FLEUR was used with PBEsol to calculate densities of states near the Fermi level. The calculations cover 10 crystals of space group P4/nmm. The table below gives the results. The column for mean atomic mass does not come from the calculations. It is derived from the formula of each crystal.

```
crystal,mean atomic mass (u),DOS within 0.2 eV of the Fermi level (states/eV per atom)
CaMgSi,30.8,0.1
SrMgSi,46.7,0.1
NbSiP,50.7,0.2
ZrAl2Cu,52.2,0.4
BaMgSi,63.2,0.1
LaMnSi,74.0,0.8
BaGa2,92.3,0.3
ZrWN,96.4,0.9
RuWN,99.6,0.7
NbSiBi,110.0,0.3
```

The mean density of states near the Fermi level is 0.1 states/eV per atom for the 3 crystals that contain magnesium and 0.5 states/eV per atom for all others. In this table, a higher mean atomic mass tends to go with a higher density of states near the Fermi level. The tendency has exceptions. NbSiBi and LaMnSi are an example of an exception. Although the mean atomic mass of NbSiBi is higher, at 110.0 u against 74.0 u, its density of states near the Fermi level is lower, at 0.3 states/eV per atom against 0.8 states/eV per atom.